## Table of band gaps: crystals of space group I-42d

For 10 crystals of space group I-42d I calculated the band gaps with TASK, using GPAW 26.7.0. The results are in the table. The geometries come from an earlier relaxation with PBEsol. The mean atomic mass column comes straight from the formula, not from the calculations.

```
crystal,mean atomic mass (u),band gap (eV)
CuBS2,35,2.3
GaCuS2,49,1.9
AlAgS2,50,3.5
MgSiAs2,51,2.1
CuInS2,61,0.9
GeSe2,77,2.2
In2AsP,84,1.2
InAgSe2,95,1.0
CdSnAs2,95,0.4
InCuTe2,108,0.8
```

The band gap ranges from 0.4 eV for CdSnAs2 to 3.5 eV for AlAgS2. As a rule in this table, a higher mean atomic mass goes together with a smaller band gap. GeSe2 and GaCuS2 go against this. GeSe2 has the higher mean atomic mass of the two, 77 u compared with 49 u, but its band gap, 2.2 eV, is larger than the 1.9 eV of GaCuS2. Taking only the 4 crystals that contain indium, I get a mean band gap of 1.0 eV, against 2.1 eV for all other entries.